# Films with (110) faces and their band gap, ionisation energy and electron affinity

For 14 films with (110) faces we ran LDA calculations in CP2K. The table shows the resulting band gap, ionisation energy and electron affinity. The crystal structures had been relaxed with r2SCAN before these calculations.

```
crystal,crystal structure,film,band gap (eV),ionisation energy (eV),electron affinity (eV)
ZrO2(110),I4_1/amd,5.7 Å,3.8,7.032,3.25
Cs2SiF6(110),Fm-3m,9.4 Å,6.4,8.034,1.64
ZnS(110),zinc blende,5.7 Å,2.4,6.057,3.69
MgSnAs2(110),I-42d,4.3 Å,1.3,5.567,4.30
ZnSiP2(110),I-42d,5.7 Å,0.3,5.628,5.36
ScAlN2(110),P4/mmm,19.3 Å,0.9,3.929,3.01
SiGe(110),Imm2,"6.9 Å, H-capped",1.2,4.428,3.20
LaVO4(110),I4_1/amd,10.5 Å,2.8,7.357,4.59
Cs3AlF6(110),Fm-3m,9.8 Å,4.8,6.715,1.95
Na3BrCl2(110),I4/mmm,11.4 Å,4.5,6.827,2.34
Zn2CdS3(110),Cmc2_1,11.7 Å,1.9,6.095,4.17
MgO(110),rock salt,19.3 Å,2.0,4.917,2.87
ZnO(110),zinc blende,6.4 Å,1.3,6.311,4.97
BSbO4(110),I4_1/amd,4.4 Å,1.4,8.237,6.80
```

The highest ionisation energy in the table belongs to BSbO4(110) (8.237 eV). The lowest ionisation energy belongs to ScAlN2(110) (3.929 eV). On the whole, a larger band gap goes with a higher ionisation energy in this table. Expect some exceptions. An example that breaks the pattern: Cs3AlF6(110) (band gap 4.8 eV, ionisation energy 6.715 eV) and BSbO4(110) (band gap 1.4 eV, ionisation energy 8.237 eV). Although the band gap of Cs3AlF6(110) is larger, its ionisation energy is lower.